## Crystals with the half-Heusler structure: calculated effective electron mass and mean nearest-neighbour distance

This table holds the effective electron mass and mean nearest-neighbour distance that I calculated for 8 crystals with the half-Heusler structure. The calculations were done with rSCAN in VASP.

| crystal | electron mass (mₑ) | mean nearest-neighbour distance (Å) |
|---|---|---|
| HfNF | 1.16 | 2.21 |
| HfPtSi | 1.05 | 2.62 |
| HfPtGe | 0.99 | 2.65 |
| TiRuTe | 0.64 | 2.64 |
| HfNiSi | 0.64 | 2.49 |
| TaFeBi | 0.38 | 2.61 |
| VIrSi | 0.38 | 2.47 |
| TaFeSb | 0.35 | 2.56 |

I find the largest mean nearest-neighbour distance for HfPtGe (2.65 Å) and the smallest for HfNF (2.21 Å). Comparing the effective electron mass with the mean nearest-neighbour distance, I find no consistent pattern.